Table of bulk modulus and longitudinal speed of sound for crystals that contain potassium

Below are the bulk modulus and longitudinal speed of sound for 13 crystals that contain potassium. I computed every value with MACE-MPA-0 in MACE.

| crystal | bulk modulus (GPa) | longitudinal speed of sound (km/s) |
|---|---|---|
| CsRbK2Nb4O12 (I4/mmm) | 158.95 | 7.55 |
| KNaTaNbO6 (Pmmm) | 174.20 | 7.48 |
| K2TaNbO6 (Fm-3m) | 166.83 | 7.42 |
| KTa2AgO6 (P4/mmm) | 186.32 | 6.34 |
| KLaHf2O6 (P4/mmm) | 172.43 | 6.25 |
| KTe2O6 (Fd-3m) | 97.29 | 6.02 |
| KLaHf2O6 (Pmm2) | 144.43 | 5.79 |
| KZrTiBiO6 (Cm) | 61.56 | 4.70 |
| KNa2PS4 (I-42m) | 23.00 | 4.24 |
| CsKFe4As4 (Cmmm) | 58.05 | 4.15 |
| KGa9Co2 (P6/mmm) | 58.24 | 4.03 |
| KBiO3 (R-3) | 45.39 | 3.67 |
| Rb3KSeS4 (R3m) | 13.06 | 2.82 |

Of all rows, CsRbK2Nb4O12 shows the highest longitudinal speed of sound, at 7.55 km/s. The lowest longitudinal speed of sound belongs to Rb3KSeS4, at 2.82 km/s. Crystals with a higher bulk modulus mostly have a higher longitudinal speed of sound as well, though not in every case. I note KTa2AgO6 as an exception. Against CsRbK2Nb4O12, it has the higher bulk modulus (186.32 GPa against 158.95 GPa), while its longitudinal speed of sound is lower (6.34 km/s against 7.55 km/s). KGa9Co2 and KNa2PS4 also go against the trend. KGa9Co2 has the higher bulk modulus of the two (58.24 GPa against 23.00 GPa), but its longitudinal speed of sound is lower than that of KNa2PS4 (4.03 km/s against 4.24 km/s).

I should keep in mind that some of these crystals are only hypothetical. The calculations say nothing about whether they can be made.